A table of distance to the site's neighbours, maximum gap near the Fermi level and change in volume per atom for sodium-doped crystals

Here we look at 10 sodium-doped crystals. Their distance to the site's neighbours, maximum gap near the Fermi level and change in volume per atom were calculated with r2SCAN, using the unnamed plane-wave code, and are given in the table.

| crystal | crystal structure | defect | mean distance to neighbours (Å) | max. gap near the Fermi level (eV) | change in volume (%) |
|---|---|---|---|---|---|
| Li2ScInO4 | I-4m2 | Na-doped, cell of 32 atoms | 2.24 | 3.575 | 1.62 |
| CsCaH3 | R-3m | Na-doped, −1% biaxial strain in the (111) plane, cell of 35 atoms | 2.31 | 3.445 | 0.40 |
| Mg2AlAgS4 | I-42m | Na-doped, cell of 40 atoms | 2.65 | 2.829 | 1.07 |
| BaTiO3 | R3m | Na-doped, cell of 45 atoms | 2.84 | 2.739 | -1.22 |
| SrTiO3 | I4/mcm | Na-doped, cell of 40 atoms | 2.14 | 2.344 | 2.96 |
| CdS | zinc blende | Na-doped, cell of 32 atoms | 2.66 | 1.689 | 0.49 |
| Ta2O5 | Cmmm | Na-doped, cell of 28 atoms | 2.30 | 1.464 | 1.45 |
| BaCuSi2P3 | P2_1/m | Na-doped, cell of 42 atoms | 3.37 | 0.715 | -1.34 |
| Sc4C3 | I-43d | Na-doped, cell of 28 atoms | 2.45 | 0.644 | 0.00 |
| Cu2ZnSnS4 | I-4 | Na-doped, cell of 32 atoms | 2.57 | 0.549 | 2.68 |

The largest change in volume per atom we found belongs to Na-doped SrTiO3, at 2.96 %. The smallest belongs to Na-doped BaCuSi2P3, at -1.34 %. When we compare the change in volume per atom with the distance to the site's neighbours, we see that a larger change in volume per atom usually comes with a smaller distance to the site's neighbours. This does not hold for Na-doped Mg2AlAgS4 and Na-doped CsCaH3, though: the change in volume per atom of Na-doped Mg2AlAgS4 is larger (1.07 % compared with 0.40 %), yet its distance to the site's neighbours is larger than that of Na-doped CsCaH3 (2.65 Å compared with 2.31 Å).